## Computed values for films with (110) faces: ionisation energy and band gap

The table below lists the ionisation energy and band gap of 7 films with (110) faces, all calculated with PW91 in VASP. The crystal structures were relaxed beforehand with a different method, PBEsol.

```
crystal      crystal structure             film  ionisation energy (eV)  band gap (eV)
SrTe(110)            rock salt            4.7 Å                     4.7           2.29
MgS(110)             rock salt            9.2 Å                     5.0           1.47
HfSiO4(110)           I4_1/amd            4.6 Å                     7.9           4.05
InAs(110)          zinc blende           15.1 Å                     4.9           0.49
SiGe(110)          zinc blende  3.9 Å, H-capped                     5.1           2.17
ZnTe(110)          zinc blende           19.3 Å                     5.1           1.59
InAlN2(110)              I-42d            8.3 Å                     5.3           0.95
```

Of all the entries, SrTe(110) shows the lowest ionisation energy and HfSiO4(110) the highest, with values of 4.7 eV and 7.9 eV respectively. In this table, the ionisation energy and the band gap show no clear relation to each other.